For 15 crystals of three elements, density and volume per atom were calculated with LDA in VASP, and the table gives the results. Mean atomic masses come from the formulas, not from the calculations.

```
crystal,mean atomic mass (u),density (g/cm³),volume per atom (Å³)
ScAl15N16 (P3m1),21.06,3.35,10.4
ScAl3N4 (Cm),22.74,3.40,11.1
ScAl3N4 (Imm2),22.74,3.63,10.4
CaHCl (P4/nmm),25.51,2.77,15.3
ZrP2O7 (Pa-3),26.52,2.96,14.8
ZrSiO4 (I4_1/amd),30.55,4.76,10.7
LaBeO3 (cubic perovskite),39.18,6.86,9.5
CaHBr (P4/nmm),40.33,3.78,17.7
BaAl9Fe2 (P6/mmm),40.99,3.93,17.3
SrMn2P2 (P-3m1),51.89,5.16,16.7
Rb2PdC2 (P-3m1),60.28,4.11,24.4
NaReS2 (R-3m),68.33,6.89,16.5
ScInCu4 (F-43m),68.99,8.38,13.7
Sr3SnO (Pm-3m),79.51,5.18,25.5
La3AlP (Pm-3m),94.94,4.84,32.6
```

Where the mean atomic mass is higher, the density is mostly higher too. The tendency fails for Rb2PdC2 and LaBeO3: mean atomic mass 60.28 u against 39.18 u, density 4.11 g/cm³ against 6.86 g/cm³. The crystal with the higher mean atomic mass, Rb2PdC2, has the lower density. Rb2PdC2 has the heavier atoms but is still the less dense of the two, because they take up more room: 24.4 Å³ per atom against 9.5 Å³ for LaBeO3.